## Crystals of three elements, calculated band gaps on the k-point mesh

Calculated with r2SCAN in VASP: band gaps on the k-point mesh for 8 crystals of three elements. All structures had been relaxed with PBE+U before these calculations. Zero stands for any gap under 0.1 eV. Mean atomic mass is not a calculated result. It follows from the formula.

\begin{tabular}{lrr}
\hline
crystal & mean atomic mass (u) & gap on the k-point mesh (eV) \\
\hline
Li6MnO4 (P4\_2/nmc) & 14.6 & 2.5 \\
Li4Fe3O6 (P1) & 22.4 & 0.5 \\
Mn2CoO5 (Amm2) & 31.1 & 0.0 \\
Ca3Co2O5 (P1) & 31.8 & 1.5 \\
Sr2Mn7F18 (P-1) & 33.4 & 3.1 \\
LaCo7O12 (Im-3) & 37.2 & 0.6 \\
MnAg2F5 (C2/c) & 45.7 & 1.2 \\
CrTlF5 (Pmn2\_1) & 50.2 & 0.2 \\
\hline
\end{tabular}

No clear relation between band gap on the k-point mesh and mean atomic mass shows in this table. Of all entries, Sr2Mn7F18 has the largest band gap on the k-point mesh, 3.1 eV, and Mn2CoO5 the smallest band gap on the k-point mesh, 0.0 eV.